The table below lists density and volume per atom for 15 crystals of space group P-6m2. All values were calculated with PBE in VASP 6.6.1.

```
crystal	density (g/cm³)	volume per atom (Å³)
LiH5	0.7	5.0
Be2P	1.9	14.1
Ir2Ru3	16.2	14.1
Rh3Ir2	16.1	14.3
RuMo3	10.4	15.5
HfWSi3	9.1	16.3
CoBrO	5.0	17.2
TaWSi4	7.1	18.6
CaGe4N	5.0	19.1
HfTi2Ge3	6.8	20.1
Ti3PdSi	4.4	21.0
Be3Te	2.9	22.5
Bi2Te2O3	7.3	23.3
AlHCl4	2.0	23.8
Ga2PdTe3	6.0	28.9
```

The density ranges from 0.7 g/cm³ for LiH5 to 16.2 g/cm³ for Ir2Ru3. We find no clear connection between the density and the volume per atom in this set. We obtain the density as mean atomic mass over volume per atom, in u/Å³, and convert to g/cm³ with a factor of 1.6605. The densities here may be slightly too low, since PBE usually gives volumes slightly larger than measured.